Crystals that contain lead: band gap and density

What follows is a table of band gap and density for 11 crystals that contain lead, computed with r2SCAN in VASP. These calculations say nothing about whether every one of these crystals can be synthesised, and some exist only on paper.

| crystal | band gap (eV) | density (g/cm³) |
|---|---|---|
| Au2Pb (I4_1/amd) | 0.000 | 15.3 |
| Hf2SnPb3O9 (P4/mmm) | 2.977 | 9.9 |
| BaPb3 (R-3m) | 0.000 | 9.2 |
| ScTaPb2O6 (Amm2) | 3.317 | 8.8 |
| ZnCdPb10Te12 (C2/m) | 0.457 | 7.8 |
| NaLaPb2O6 (I-42m) | 0.368 | 7.7 |
| Y2Pb2O7 (Fd-3m) | 0.000 | 7.6 |
| Cd3PbTe4 (Pm-3m) | 0.000 | 7.3 |
| Si3Ge2Sn2PbC4 (P1) | 0.000 | 5.9 |
| Ge9Pb (Imm2) | 0.000 | 5.9 |
| Cs2PbSe3 (C2/m) | 1.341 | 4.7 |

There is no clear pattern linking the density to the band gap in these data. The density ranges from 4.7 g/cm³ for Cs2PbSe3 up to 15.3 g/cm³ for Au2Pb.